For 10 crystals of space group R-3m, the net spin moment per atom and formation energy were computed with PBE, using VASP 6.6.1. The results are given in the table.

| crystal | net moment per atom (μB) | formation energy (eV/atom) |
|---|---|---|
| EuCuO2 | 1.50 | −2.03 |
| ZnNiO2 | 0.50 | −0.94 |
| MnCdTe2 | 0.00 | −0.18 |
| CaMg2Ni9 | 0.00 | −0.17 |
| Rb5MnGe8 | 0.29 | −0.09 |
| V2FeNi6Mo4 | 0.00 | −0.06 |
| LaNd | 2.07 | 0.01 |
| Ca2Nb3Co8Ni6 | 0.47 | 0.03 |
| Zr2Cr6Fe11 | 0.86 | 0.04 |
| V6FeMo6 | 0.00 | 0.05 |

We see no clear trend connecting the net spin moment per atom to the formation energy here. V6FeMo6 has the highest formation energy in the table (0.05 eV/atom), and EuCuO2 the lowest (−2.03 eV/atom).